## Calculated Debye temperature, Young's modulus and Poisson's ratio of crystals of two elements

The following data cover 18 crystals of two elements. For each crystal they give the Debye temperature, Young's modulus and Poisson's ratio, calculated with PET-OMat-S in UPET.

```
crystal    structure  elastic Debye temperature (K)  Young's modulus (GPa)  Poisson's ratio
Sn3P4         P6_3/m                            207                  36.77           0.3272
CdSb2         Pna2_1                            164                  36.94           0.2956
PtBi       CsCl type                            115                  39.68           0.4387
ZnTe          P6_422                            231                  66.28           0.2633
CuAu3     Cu3Au type                            159                  66.77           0.4195
NiGe       NiAs type                            267                  79.63           0.4037
PtBi       NiAs type                            171                  83.26           0.3704
ZnS           P6_3mc                            358                  88.94           0.2894
Fe2Te3         P-31c                            266                  98.78           0.2766
PbO2            Pbcn                            283                 104.13           0.3307
CuPd3           Cmmm                            286                 129.61           0.3657
Hf5S4           I4/m                            294                 139.97           0.2713
NbC      zinc blende                            406                 144.30           0.3760
FeMo2          P-3m1                            356                 172.72           0.3614
Co5Cu3         P-6m2                            423                 190.58           0.3098
Co3Cu           Cmmm                            447                 211.04           0.3092
Co4B3           C2/c                            585                 257.28           0.3353
VPt2            Immm                            346                 280.82           0.2991
```

The table shows no clear relation between the Debye temperature and the Poisson's ratio. The Debye temperature is almost identical for NiGe (267 K) and Fe2Te3 (266 K). The Poisson's ratio, by contrast, is 0.4037 for NiGe and 0.2766 for Fe2Te3. The Poisson's ratio ranges from 0.2633 for ZnTe to 0.4387 for PtBi (CsCl type).